Crystals of space group P6/mmm: calculated densities

In a series of VASP 6.6.1 calculations with PBE, the densities were determined for 9 crystals of space group P6/mmm, and the table summarizes the outcome. Unlike the other columns, the mean atomic mass was not calculated but derived from the formula of each crystal.

| crystal | density (g/cm³) | mean atomic mass (u) |
|---|---|---|
| NaH4 | 0.9 | 5 |
| NaB5 | 2.7 | 13 |
| TaSi5B2 | 3.8 | 43 |
| Fe4Si | 5.1 | 50 |
| Ga4O | 5.2 | 59 |
| ZnCd3Se2 | 5.4 | 93 |
| Ag3SnSe | 5.4 | 104 |
| Y3NbO2 | 6.0 | 65 |
| Bi6O | 8.9 | 181 |

As a rule, though not without exceptions, the crystals with a higher mean atomic mass are also those with a higher density. One pair that departs from this trend is Ag3SnSe and Y3NbO2. Although the mean atomic mass of Ag3SnSe is higher (104 u compared with 65 u), its density of 5.4 g/cm³ is lower than the 6.0 g/cm³ found for Y3NbO2. That Ag3SnSe is less dense than Y3NbO2 even though its atoms are heavier is explained by the room they occupy, with a volume per atom of 31.8 Å³ against 18.2 Å³. Density being mean atomic mass divided by volume per atom, the larger volume outweighs the greater mass. At the upper end of the density values stands Bi6O with 8.9 g/cm³, and at the lower end stands NaH4 with 0.9 g/cm³.

Measured volumes are usually slightly smaller than those from PBE, so the densities computed here are likely slightly too low.